Calculations with PBEsol in Quantum ESPRESSO 7.5 supply the formation energy and density of states near the Fermi level of 15 crystals of space group Cm, which the following table sets side by side. We take the mean atomic mass straight from each formula rather than from the calculations.

| crystal | mean atomic mass (u) | formation energy (eV/atom) | DOS within 0.2 eV of the Fermi level (states/eV per atom) |
|---|---|---|---|
| AlIn2Sb2P5 | 66 | 0.01 | 0.136 |
| Al4Ni4CuIr | 60 | -0.57 | 0.425 |
| Ti3Ta2CN4 | 57 | -1.23 | 0.583 |
| Al3Ga2As2N3 | 41 | -0.56 | 0.176 |
| AuHgPbSb2 | 170 | 0.04 | 0.391 |
| MnCr2CoB2 | 40 | -0.41 | 0.642 |
| AuHgPbAs2 | 151 | 0.03 | 0.331 |
| NbW2SiGe5 | 95 | -0.20 | 0.315 |
| Ti3CrCN3 | 31 | -1.39 | 0.271 |
| Al2Ga2SbN3 | 45 | -0.41 | 0.172 |
| FeCo2NiB2 | 42 | -0.29 | 1.034 |
| AuHgPbP2 | 133 | -0.03 | 0.346 |
| WMoSbP3 | 82 | -0.32 | 0.179 |
| Hf2Nb3CN4 | 70 | -1.39 | 0.362 |
| InBPN | 43 | 0.04 | 0.175 |

In these crystals, the density of states near the Fermi level does not follow the formation energy in any clear way. Replacing one element by the next in its group moves the density of states near the Fermi level up at some steps and down at others, as in AuHgPbP2 0.346 states/eV per atom, AuHgPbAs2 0.331 states/eV per atom, AuHgPbSb2 0.391 states/eV per atom. Between AlIn2Sb2P5, at 0.136 states/eV per atom, and FeCo2NiB2, at 1.034 states/eV per atom, lie the densities of states near the Fermi level of all the other crystals. Among the crystals, 3 contain boron. Their mean density of states near the Fermi level is 0.617 states/eV per atom, against 0.307 states/eV per atom for all the others.